Table of minimum direct gap and ionisation energy for films with (001) faces

All 9 films with (001) faces in the table were run through CP2K 2026.2 with LDA to obtain their minimum direct gap and ionisation energy.

| crystal | crystal structure | film | minimum direct gap (eV) | ionisation energy (eV) |
|---|---|---|---|---|
| YN(001) | – | 7 Å, Y at the surface | 0.159 | 3.6 |
| SiGe(001) | Pmma | 16.5 Å, H-capped | 0.756 | 4.4 |
| Ge(001) | diamond | 10.0 Å, H-capped | 1.322 | 4.5 |
| PbSe(001) | – | 9 Å, Pb at the surface | 0.728 | 4.8 |
| Si(001) | diamond | 10.9 Å, H-capped | 1.128 | 5.1 |
| TiO2(001) | rutile | 14.6 Å | 2.179 | 6.2 |
| KCl(001) | rock salt | 9.3 Å | 4.997 | 6.4 |
| NaAsBrF5(001) | – | 8 Å, Br at the surface | 2.762 | 7.4 |
| MgF2(001) | rutile | 6.2 Å | 6.028 | 8.4 |

MgF2(001) has the highest ionisation energy of the set, 8.4 eV, while the lowest ionisation energy is that of YN(001), 3.6 eV. Crystals with a higher ionisation energy tend to have a larger minimum direct gap as well, though not in every case. An exception is PbSe(001) against SiGe(001). Its ionisation energy is higher (4.8 eV against 4.4 eV), yet its minimum direct gap is smaller (0.728 eV against 0.756 eV).